# Calculated values: band gaps of crystals of space group C222

The following table gives calculated band gaps for 9 crystals of space group C222. The calculations used PBE as implemented in VASP. All structures had been relaxed with PBEsol prior to the calculations reported here. The mean atomic mass is given by the composition alone and requires no calculation of the crystal.

\begin{tabular}{lrr}
\hline
crystal & mean atomic mass (u) & band gap (eV) \\
\hline
ZrSi2O6 & 27 & 5.10 \\
HfTi3O8 & 38 & 2.26 \\
ZrTi2NbSi6Ge2 & 49 & 0.00 \\
HfSi2O6 & 37 & 5.01 \\
CuAgSn8 & 112 & 0.00 \\
Cr2WSi6 & 51 & 0.19 \\
TiSi2O6 & 22 & 4.21 \\
ZrTi3O8 & 30 & 2.28 \\
HfTa2Si6 & 79 & 0.00 \\
\hline
\end{tabular}

Replacing one element by the heavier members of its group does not change the band gap in a single direction: TiSi2O6 4.21 eV, ZrSi2O6 5.10 eV, HfSi2O6 5.01 eV. Crystals with a higher mean atomic mass generally have a smaller band gap. ZrSi2O6 has a higher mean atomic mass than TiSi2O6 (27 u against 22 u), yet its band gap is larger, at 5.10 eV against 4.21 eV. A mean band gap of 3.77 eV applies to the 5 crystals that contain oxygen, while the rest average 0.05 eV.